For 17 crystals that contain oxygen, we calculated the density and maximum zone-centre phonon frequency without LO shift with PBEsol, using the unnamed code, and gathered the results in the table. One property here is not a result of the calculations at all: the mean atomic mass follows from the formula alone.

| crystal | density (g/cm³) | mean atomic mass (u) | max. phonon at Γ, no LO shift (cm⁻¹) |
|---|---|---|---|
| Zn2CdTe2O (Cm) | 6.25 | 85.73 | 465.35 |
| SrZrO3 (Amm2) | 5.32 | 45.37 | 570.85 |
| In2CdO4 (spinel) | 6.95 | 58.01 | 581.31 |
| CdTiO3 (R-3) | 5.92 | 41.65 | 675.55 |
| HfTi2Pb3O9 (Pmm2) | 8.74 | 69.32 | 721.71 |
| Ba2HfPbO6 (I4/m) | 8.43 | 75.63 | 728.26 |
| SnO2 (P4_2/mnm) | 6.85 | 50.24 | 733.19 |
| Zr2SnPbO6 (P4/mmm) | 7.10 | 60.44 | 754.95 |
| Ba2HfTiO6 (P4mm) | 7.31 | 59.70 | 759.58 |
| ZrNbO4 (C2/m) | 5.20 | 41.35 | 761.31 |
| Sr2HfTiO6 (Pmm2) | 6.37 | 49.76 | 776.80 |
| Ca2ZrTiO6 (P4/mcc) | 4.35 | 31.52 | 881.53 |
| SnO2 (C222_1) | 3.69 | 50.24 | 911.27 |
| TaAl2N3O (Immm) | 5.81 | 41.85 | 994.53 |
| LuInSi2O7 (C2) | 5.64 | 41.63 | 1084.16 |
| SnCO4 (C2/m) | 4.07 | 32.45 | 1113.40 |
| MgP2O6 (C2/m) | 2.92 | 20.25 | 1260.45 |

- Of all the crystals here, MgP2O6 has the highest maximum zone-centre phonon frequency without LO shift (1260.45 cm⁻¹) and Zn2CdTe2O the lowest (465.35 cm⁻¹).
- Look down the table and a trend appears: crystals whose mean atomic mass is higher usually have a maximum zone-centre phonon frequency without LO shift that is lower.
- Compare Zr2SnPbO6 with SrZrO3. Zr2SnPbO6 has a higher mean atomic mass, 60.44 u against 45.37 u, and still its maximum zone-centre phonon frequency without LO shift, at 754.95 cm⁻¹, is higher than that of SrZrO3, at 570.85 cm⁻¹.